Here we compare 11 films that contain carbon. We calculate their density of states near the Fermi level and work function with PBE, using SIESTA 5.4.2. All structures here are relaxed beforehand with PBEsol.

```
crystal          crystal structure    film  DOS within 0.2 eV of the Fermi level (states/eV per atom)  work function (eV)
Si3Ge2C(11-20)                P3m1   7.3 Å                                                       0.23                 4.5
Ge3C(11-20)                    R3m   7.2 Å                                                       0.24                 4.2
Zr3CN(0001)                    R-3  10.5 Å                                                       0.72                 4.1
NbVCN(11-20)                  P3m1   8.7 Å                                                       0.69                 3.5
NbC(001)                 rock salt  11.1 Å                                                       0.35                 3.5
Ta2NbC3(100)                  C2/m   6.7 Å                                                       0.33                 3.3
Hf2SiC(100)                 Pmn2_1   4.8 Å                                                       0.76                 3.2
Nb2CN(001)                    Pmmn  12.5 Å                                                       0.44                 3.2
HfTaC2(110)                 P4/mmm   6.8 Å                                                       0.27                 3.2
Zr2AlC(10-10)             P6_3/mmc  11.4 Å                                                       0.60                 3.1
Zr3Hf2C2N3(010)               Immm   6.8 Å                                                       0.24                 2.4
```

Knowing the density of states near the Fermi level of a crystal in this table tells us little about its work function. Hf2SiC(100) has the highest density of states near the Fermi level in the table, 0.76 states/eV per atom, and Si3Ge2C(11-20) has the lowest density of states near the Fermi level, 0.23 states/eV per atom.